Calculated volume per atom and formation energy of crystals of space group Im-3m

The table lists the volume per atom and formation energy of 7 crystals of space group Im-3m, which we calculate with PBEsol in GPAW. The column of mean atomic masses needs no calculation, since the formula fixes it.

```json
[
  {"crystal": "Ti4Co7Si6", "mean atomic mass (u)": 45.44, "volume per atom (Å³)": 12.0, "formation energy (eV/atom)": -0.8163},
  {"crystal": "Te3Se", "mean atomic mass (u)": 115.44, "volume per atom (Å³)": 28.6, "formation energy (eV/atom)": 0.0521},
  {"crystal": "AgS3", "mean atomic mass (u)": 51.01, "volume per atom (Å³)": 16.6, "formation energy (eV/atom)": 0.1284},
  {"crystal": "AgSe3", "mean atomic mass (u)": 86.20, "volume per atom (Å³)": 20.4, "formation energy (eV/atom)": -0.0118},
  {"crystal": "Cs4SnPb3Br12", "mean atomic mass (u)": 111.54, "volume per atom (Å³)": 39.9, "formation energy (eV/atom)": -1.3997},
  {"crystal": "Al4Co3Os", "mean atomic mass (u)": 59.37, "volume per atom (Å³)": 12.0, "formation energy (eV/atom)": -0.5412},
  {"crystal": "AgTe3", "mean atomic mass (u)": 122.67, "volume per atom (Å³)": 27.1, "formation energy (eV/atom)": 0.0013}
]
```

As a tendency, the table pairs a higher mean atomic mass with a larger volume per atom. The tendency does not hold for AgTe3 and Cs4SnPb3Br12. Although AgTe3 has the higher mean atomic mass of the two, 122.67 u against 111.54 u, its volume per atom of 27.1 Å³ is smaller than the 39.9 Å³ of Cs4SnPb3Br12. With one element moving down its group, the volume per atom rises each time, as the series AgS3 16.6 Å³, AgSe3 20.4 Å³, AgTe3 27.1 Å³ shows.